Crystals of space group P3m1, calculated Fermi velocity, degree of spin polarisation near the Fermi level and net spin moment per atom

The Fermi velocity, degree of spin polarisation near the Fermi level and net spin moment per atom of 11 crystals of space group P3m1 were calculated with LDA in VASP 6.6.1 and are listed below. The column of mean atomic mass is derived from the formula alone.

| crystal | mean Fermi velocity (×10⁵ m/s) | mean atomic mass (u) | degree of spin polarisation (%) | net moment per atom (μB) |
|---|---|---|---|---|
| EuSiCO | 1.57 | 52.01 | 67 | 1.532 |
| MnSiSb2 | 3.46 | 81.64 | 46 | 0.791 |
| ZnCoO2 | 1.41 | 39.08 | 48 | 0.654 |
| CoNiCu | 2.99 | 60.39 | 63 | 0.647 |
| CoNiCuIr | 2.48 | 93.35 | 27 | 0.613 |
| CdNiO2 | 1.82 | 50.78 | 61 | 0.441 |
| CoCuAgIr | 2.92 | 105.64 | 13 | 0.436 |
| VSnPbC | 2.34 | 97.22 | 48 | 0.338 |
| MgVN2 | 1.25 | 25.82 | 79 | 0.252 |
| AlCoCuIr | 2.18 | 85.42 | 19 | 0.145 |
| VGeSnC | 1.90 | 63.57 | 28 | 0.143 |

The highest Fermi velocity belongs to MnSiSb2, at 3.46 ×10⁵ m/s. The lowest belongs to MgVN2, at 1.25 ×10⁵ m/s. The mean atomic mass tends to be higher where the Fermi velocity is higher.

Counterexample: MnSiSb2 and VSnPbC. Fermi velocity: 3.46 ×10⁵ m/s and 2.34 ×10⁵ m/s. Mean atomic mass: 81.64 u and 97.22 u. So MnSiSb2 has the higher Fermi velocity and yet the lower mean atomic mass. Mean Fermi velocity: 1.60 ×10⁵ m/s for the 3 crystals that contain oxygen, 2.44 ×10⁵ m/s for the rest. Some of these crystals exist only on paper, and calculations of this kind do not show which of them can be made.